**A table of band gaps for crystals that contain lanthanum**

Below you will find 10 crystals that contain lanthanum. Their band gaps were calculated with LDA, and the unnamed code was the program used. Strictly speaking, the mean atomic mass is not a result of these calculations but a value that follows from the formula.

```
crystal,band gap (eV),mean atomic mass (u)
LaPd3S4 (Pm-3n),0.0,73
LaTiO2N (Imma),0.9,47
LaTiO2N (P2_1),1.1,47
LaN (rock salt),0.0,76
LaIrSi3 (I4mm),0.0,83
LaNi2Ge2 (I4/mmm),0.0,80
LaAuSb2 (P4/nmm),0.0,145
LaScO3 (Pnma),3.9,46
SrLaAlO4 (I4mm),2.9,45
La2O3 (Ia-3),3.3,65
```

One trend stands out: when the mean atomic mass is higher, the band gap is in most cases smaller. Not every pair follows it. Compare La2O3 and LaTiO2N (Imma): the mean atomic mass of La2O3 is 65 u, that of LaTiO2N (Imma) is 47 u, but for the band gap we find 3.3 eV for La2O3 and 0.9 eV for LaTiO2N (Imma), so the band gap of La2O3 is larger. Of the crystals listed, 5 contain oxygen. Their mean band gap is 2.4 eV, while the others have a mean of 0.0 eV.

These results do not tell us which of the crystals can be made. Some of them have only ever existed on paper.